Comparing volume per atom and density of states near the Fermi level across crystals that contain hydrogen

The table gives calculated volume per atom and density of states near the Fermi level for 6 crystals that contain hydrogen. The calculations were done in GPAW at the PBE level.

| crystal | volume per atom (Å³) | DOS within 0.2 eV of the Fermi level (states/eV per atom) |
|---|---|---|
| BaSiBH (P3m1) | 16.20 | 0.074 |
| CuPbH4 (P4/mmm) | 10.10 | 0.218 |
| K2LiFeH6 (P4/mmm) | 11.88 | 0.527 |
| ZrH (P4_2/mmc) | 13.01 | 0.544 |
| TiH2 (fluorite) | 7.19 | 0.583 |
| V2H (C222) | 9.91 | 0.692 |

Most of the time, the crystals whose volume per atom is larger are the ones whose density of states near the Fermi level is lower. This does not hold for ZrH and CuPbH4, though: the volume per atom of ZrH is larger (13.01 Å³ compared with 10.10 Å³), yet its density of states near the Fermi level is higher than that of CuPbH4 (0.544 states/eV per atom compared with 0.218 states/eV per atom). CuPbH4 (10.10 Å³) and V2H (9.91 Å³) hardly differ in volume per atom. Their densities of states near the Fermi level, however, are 0.218 states/eV per atom and 0.692 states/eV per atom. The highest density of states near the Fermi level we found belongs to V2H, at 0.692 states/eV per atom. The lowest belongs to BaSiBH, at 0.074 states/eV per atom.